## Crystals of space group Imm2: minimum optical phonon frequency, bulk modulus and shear modulus

For 20 crystals of space group Imm2, the table gives the minimum optical phonon frequency, bulk modulus and shear modulus. These are calculated values, obtained with PET-OMat-S in UPET.

| crystal | min. optical phonon at Γ (cm⁻¹) | bulk modulus (GPa) | shear modulus (GPa) |
|---|---|---|---|
| Al4InSb5 | 41 | 45 | 25 |
| Cd5Te4Se | 30 | 36 | 14 |
| In3Sb2P | 42 | 43 | 22 |
| Ga7Sb4P3 | 39 | 54 | 33 |
| Al5As3P2 | 79 | 73 | 42 |
| Ge2Sn3C | 56 | 57 | 33 |
| YZnCu | 66 | 69 | 20 |
| Fe2CoNi | 91 | 146 | 43 |
| GaInBP3 | 71 | 88 | 49 |
| Zn3TeSeS | 54 | 54 | 26 |
| Ga3As2P | 75 | 64 | 41 |
| Al3As2P | 95 | 72 | 42 |
| ZrHf4C2N3 | 94 | 241 | 162 |
| Hg5TeSe2S2 | 13 | 42 | 14 |
| In3As2P | 54 | 51 | 28 |
| CoCuRu | 165 | 175 | 84 |
| Ta3NbN4 | 142 | 337 | 219 |
| Al2GaAsN2 | 138 | 123 | 73 |
| AlGa2N3 | 174 | 175 | 113 |
| Cs2MnFeS4 | 27 | 15 | 6 |

The minimum optical phonon frequency ranges from 13 cm⁻¹ for Hg5TeSe2S2 up to 174 cm⁻¹ for AlGa2N3. Crystals with a higher bulk modulus mostly have a higher minimum optical phonon frequency as well. Ga7Sb4P3 and In3Sb2P go against the tendency. Although the bulk modulus of Ga7Sb4P3 is higher (54 GPa versus 43 GPa), its minimum optical phonon frequency is lower than that of In3Sb2P (39 cm⁻¹ versus 42 cm⁻¹). Fe2CoNi and Al3As2P also go against the tendency. Although Fe2CoNi has the higher bulk modulus (146 GPa compared with 72 GPa), its minimum optical phonon frequency (91 cm⁻¹) is lower than that of Al3As2P (95 cm⁻¹). Along Al3As2P 95 cm⁻¹, Ga3As2P 75 cm⁻¹, In3As2P 54 cm⁻¹, where a single element moves down its group, the minimum optical phonon frequency decreases steadily.